This table summarises the maximum gap near the Fermi level and maximum atomic spin moment of 11 point defects in crystals that contain selenium. Each value comes from an r2SCAN calculation run in VASP 6.6.1.

\begin{tabular}{lrrrr}
\hline
crystal & crystal structure & defect & max. gap near the Fermi level (eV) & max. spin moment of an atom (μB) \\
\hline
Cs2Se & Pnma & Cs vacancy (4-fold site), cell of 23 atoms & 2.44 & 0.11 \\
Mg2Cd3Se4S & Imm2 & As-doped, cell of 30 atoms & 0.98 & 0.32 \\
LaGaSe2O & Pca2\_1 & Ge-doped, cell of 40 atoms & 0.98 & 0.18 \\
BiSeO & I4/mmm & As-doped, cell of 30 atoms & 0.31 & 0.18 \\
BeSe & zinc blende & Au-doped, cell of 54 atoms & 2.47 & 0.21 \\
VSeO4 & P2\_1/c & Se vacancy, cell of 47 atoms & 0.99 & 1.02 \\
In4SeS5 & C2 & Cd-doped, cell of 40 atoms & 0.75 & 0.13 \\
Cd3TeSe2 & Cmc2\_1 & Sb-doped, cell of 36 atoms & 0.64 & 0.20 \\
Ga2CdSe4 & I-4 & Ge-doped, cell of 35 atoms & 1.26 & 0.16 \\
Mo2SeS3 & – & 8.33\% P, sheet & 1.18 & 0.16 \\
GaIn5Se6 & – & Ga-on-Se antisite (site 5 of 6), sheet, cell of 36 atoms & 0.68 & 0.16 \\
\hline
\end{tabular}

The maximum gap near the Fermi level ranges from 0.31 eV for As-doped BiSeO to 2.47 eV for Au-doped BeSe. The maximum atomic spin moment does not appear to follow the maximum gap near the Fermi level in any consistent way here. As-doped Mg2Cd3Se4S and the Se vacancy in VSeO4 have almost the same maximum gap near the Fermi level (0.98 eV and 0.99 eV) but clearly different values of maximum atomic spin moment (0.32 μB and 1.02 μB).